### Calculated Young's modulus, elastic constant C13 and minimum optical phonon frequency of crystals of space group P3m1

For 17 crystals of space group P3m1, the Young's modulus, elastic constant C13 and minimum optical phonon frequency were calculated with MACE-MPA-0 in MACE 0.3.16 and are given in the table.

```
crystal     Young's modulus (GPa)  C13 (GPa)  min. optical phonon at Γ (cm⁻¹)
Ga3InSb4                    60.64         25                            21.31
AlGa4InAs6                  74.42         30                            31.52
AlGa5BiAs5                  66.43         33                            27.42
LaYTe3                      28.16         33                            46.39
Mg2ZnS3                     59.37         38                            64.08
LaYSe3                      35.13         44                            57.38
Al2GaB3P6                  107.39         51                            57.37
Al3NiCu                    194.00         68                           154.58
PdPtBiSb                    73.29         75                            62.58
Al6AsP2N3                  116.66         82                            59.91
Al2CoNi                    153.07         96                            38.83
Ti2TaSiC2                  341.50        126                            63.70
Ta2NbVC2                   290.35        162                            69.42
Ta3Nb4VC4                  284.38        165                            40.43
ZrHf2TaN4                  387.55        171                            86.52
Ta2VWC2                    328.04        179                            62.26
NbMo3C2N2                  399.63        271                            75.60
```

NbMo3C2N2 has the highest elastic constant C13 in the set, 271 GPa, while Ga3InSb4 has the lowest elastic constant C13, 25 GPa. A higher elastic constant C13 mostly goes with a higher Young's modulus in this table. Compared with AlGa4InAs6, LaYSe3 goes against the tendency. Its elastic constant C13 is higher (44 GPa against 30 GPa), but its Young's modulus is lower (35.13 GPa against 74.42 GPa). Another exception concerns LaYTe3 and Ga3InSb4. The elastic constant C13 of LaYTe3 is higher (33 GPa against 25 GPa), but its Young's modulus is lower (28.16 GPa against 60.64 GPa for Ga3InSb4).